**Effective electron mass and minimum direct gap of crystals that contain oxygen**

The table lists the effective electron mass and minimum direct gap of 10 crystals that contain oxygen, calculated with PBEsol in PySCF. Mean atomic mass comes from the formula, not from the calculations.

<table>
<tr><th>crystal</th><th>electron mass (mₑ)</th><th>minimum direct gap (eV)</th><th>mean atomic mass (u)</th></tr>
<tr><td>MgO (rock salt)</td><td>0.33</td><td>4.509</td><td>20.15</td></tr>
<tr><td>HfO2 (P4_2/mnm)</td><td>0.73</td><td>3.870</td><td>70.16</td></tr>
<tr><td>ZrO2 (fluorite)</td><td>0.76</td><td>3.814</td><td>41.07</td></tr>
<tr><td>BaZrO3 (cubic perovskite)</td><td>0.45</td><td>3.318</td><td>55.31</td></tr>
<tr><td>SnSiO4 (F-43m)</td><td>0.46</td><td>2.856</td><td>35.13</td></tr>
<tr><td>KLaZr2O6 (Fm-3m)</td><td>0.45</td><td>2.698</td><td>45.64</td></tr>
<tr><td>CaSn2PbO6 (P4/mmm)</td><td>0.23</td><td>2.319</td><td>58.07</td></tr>
<tr><td>LiO (P6_3/mmc)</td><td>0.87</td><td>2.125</td><td>11.47</td></tr>
<tr><td>KLaTi2O6 (Fm-3m)</td><td>0.50</td><td>1.670</td><td>36.97</td></tr>
<tr><td>ZnO (zinc blende)</td><td>0.10</td><td>0.487</td><td>40.69</td></tr>
</table>

The minimum direct gap ranges from 0.487 eV for ZnO to 4.509 eV for MgO. No clear link between mean atomic mass and minimum direct gap appears in these values. ZrO2 and ZnO have nearly the same mean atomic mass (41.07 u, 40.69 u) but clearly different minimum direct gaps (3.814 eV, 0.487 eV).